The table below lists the Young's modulus and elastic constant C44 of 14 crystals of space group R-3m, all calculated with EAM in LAMMPS 22 Jul 2025.

```
crystal   Young's modulus (GPa)  C44 (GPa)
Mg2Cu3Au                     88         33
Al2Ni5Pt                    105         35
Fe4Co3                      104         35
AuPd4                       118         37
Cu3Pt2                      122         41
Co3Ag2                      132         44
FeCo2Ni                     154         49
Co5Cu3                      165         53
Ti3Mo2                      175         55
Fe5Co4Ni                    169         56
CoNiCu2                     176         58
Fe2Ni5                      202         76
Ta3Mo2                      231         80
Ta2Mo3                      258         94
```

The elastic constant C44 and the Young's modulus broadly rise together. Where the elastic constant C44 is higher, the Young's modulus is usually higher too. The trend does not hold for every pair. For Fe5Co4Ni the elastic constant C44 is 56 GPa, higher than the 55 GPa of Ti3Mo2, but the Young's modulus of Fe5Co4Ni is 169 GPa, which is lower than the 175 GPa found for Ti3Mo2. The elastic constant C44 ranges from 33 GPa for Mg2Cu3Au to 94 GPa for Ta2Mo3. For the 3 crystals that contain molybdenum, the elastic constant C44 averages 76 GPa. The remaining entries average 47 GPa.